**Calculated net spin moments per atom of crystals that contain chlorine**

The following table contains calculated values of the net spin moments per atom for 10 crystals that contain chlorine. The calculations were performed in GPAW with PBEsol. The values of mean atomic mass were taken from the formulas and are not outputs of the calculations.

| crystal | net moment per atom (μB) | mean atomic mass (u) |
|---|---|---|
| CsMnCl3 (R3m) | 0.333 | 58.84 |
| CuPb2H4Cl2O4 (P4mm) | 0.077 | 47.45 |
| Mn2NCl (P3m1) | 0.693 | 39.83 |
| CrCl2 (Pnn2) | 0.000 | 40.97 |
| Cs6ZnCoCl10 (I-42m) | 0.167 | 70.90 |
| Ce2AsICl2 (P4mm) | 0.300 | 92.16 |
| CoH4Cl2O2 (C2/m) | 0.333 | 18.43 |
| CsNiCl3 (P6_3/mmc) | 0.400 | 59.59 |
| Fe2AsCl (P-6m2) | 0.971 | 55.52 |
| Fe2NCl (C2) | 0.825 | 40.29 |

Within this set of crystals, the net spin moment per atom shows no evident dependence on the mean atomic mass. The largest net spin moment per atom in the table belongs to Fe2AsCl (0.971 μB). The smallest belongs to CrCl2 (0.000 μB).